The table below gives the mean nearest-neighbour distance and elastic constant C44 of 11 crystals with the zinc-blende structure, as calculated with PET-OMAD-S in UPET.

```
crystal  mean nearest-neighbour distance (Å)  C44 (GPa)
HgTe                                  2.8237         15
GaBi                                  2.7393         22
CuI                                   2.5793         23
CuS                                   2.2198         26
InSb                                  2.8219         31
InAs                                  2.6383         35
InP                                   2.5462         43
ZrC                                   2.1852         56
InN                                   2.1610         75
BAs                                   2.0689        129
BeO                                   1.6465        194
```

The elastic constant C44 and the mean nearest-neighbour distance broadly run in opposite directions: the crystals with a higher elastic constant C44 mostly have a smaller mean nearest-neighbour distance. An exception is seen with InSb and CuI: InSb has the higher elastic constant C44 (31 GPa against 23 GPa), yet its mean nearest-neighbour distance (2.8219 Å) is larger than that of CuI (2.5793 Å). When one element is exchanged for heavier members of the same group, as in InN 2.1610 Å, InP 2.5462 Å, InAs 2.6383 Å, InSb 2.8219 Å, the mean nearest-neighbour distance rises at each step. The largest mean nearest-neighbour distance in the table is found for HgTe (2.8237 Å), and the smallest for BeO (1.6465 Å).